**Films with (010) faces: calculated minimum direct gap and ionisation energy**

For 11 films with (010) faces, the table shows the minimum direct gap and ionisation energy. These were obtained from HSE06 calculations in VASP. These calculations start from structures relaxed with r2SCAN.

```
crystal,crystal structure,film,minimum direct gap (eV),ionisation energy (eV)
V2CdO6(010),C2/m,7.2 Å,4.4,8.543
NbVO5(010),Cm,9.3 Å,3.2,7.710
TaVO5(010),P2_1/m,7.4 Å,3.2,7.685
MgGeP2(010),Pna2_1,12.2 Å,2.4,5.957
ZnHg2Te3(010),Imm2,20.6 Å,1.0,5.365
Ge2TeSe(010),Cm,10.1 Å,1.4,5.169
GaIn4Sb3As2(010),Cm,8.9 Å,1.5,5.070
PbTe(010),NiAs type,15.5 Å,0.8,4.976
Sc3AlInN5(010),Imm2,4.5 Å,2.3,4.505
NaCdSb(010),Pnma,11.8 Å,0.8,4.246
Sc5GaN6(010),C2/m,14.1 Å,1.7,3.892
```

The ionisation energy is highest for V2CdO6(010), with 8.543 eV. It is lowest for Sc5GaN6(010), with 3.892 eV. Most crystals with a larger minimum direct gap also have a higher ionisation energy. The rule is not strict. Sc3AlInN5(010) does not fit the pattern when set beside ZnHg2Te3(010). Its minimum direct gap is larger (2.3 eV against 1.0 eV). Its ionisation energy is lower (4.505 eV against 5.365 eV). The 3 crystals that contain vanadium have a mean ionisation energy of 7.979 eV. For the others, the mean is 4.897 eV.